This table holds calculated Young's modulus and transverse speed of sound for 15 crystals of space group C2/m. The method was PET-OMAD-S, and the program was UPET 0.3.1.

```
crystal,Young's modulus (GPa),transverse speed of sound (km/s)
K4AlAgSn2,21.1,1.613
SnPb5Se2S4,63.9,1.802
Sn4Te2SeS,57.0,1.867
Mg2PdPt,102.5,2.039
AlGaSbAs,81.7,2.283
ZrTiSn2S8,61.6,2.502
Na3Sc2InS6,78.4,3.133
TiTa2W2C5,405.6,3.450
Ta2NbC3,384.7,3.478
Zr2Hf3N5,367.3,3.584
Nb3Al8,203.8,4.220
HfMo5N6,471.5,4.295
ZrMo5N6,465.7,4.548
VWSi4,364.9,4.551
TiMo5N6,504.7,4.825
```

The Young's modulus spans from 21.1 GPa for K4AlAgSn2 to 504.7 GPa for TiMo5N6. A higher transverse speed of sound usually goes with a higher Young's modulus in this table.

The trend fails for Nb3Al8 against TiTa2W2C5. Transverse speed of sound: 4.220 km/s and 3.450 km/s. Young's modulus: 203.8 GPa and 405.6 GPa. The Young's modulus of Nb3Al8 is lower despite the higher transverse speed of sound. One more exception concerns ZrTiSn2S8 and Mg2PdPt. The transverse speed of sound is 2.502 km/s for ZrTiSn2S8 and 2.039 km/s for Mg2PdPt, so it is higher for ZrTiSn2S8. The Young's modulus is 61.6 GPa for ZrTiSn2S8 and 102.5 GPa for Mg2PdPt. So ZrTiSn2S8 has the lower Young's modulus here as well. Transverse speed of sound: 4.220 km/s for Nb3Al8, 4.295 km/s for HfMo5N6. Young's modulus: 203.8 GPa and 471.5 GPa. Close in the first, clearly apart in the second. TiMo5N6 504.7 GPa, ZrMo5N6 465.7 GPa, HfMo5N6 471.5 GPa. Here one element moves down its group, but the Young's modulus neither rises nor falls all the way.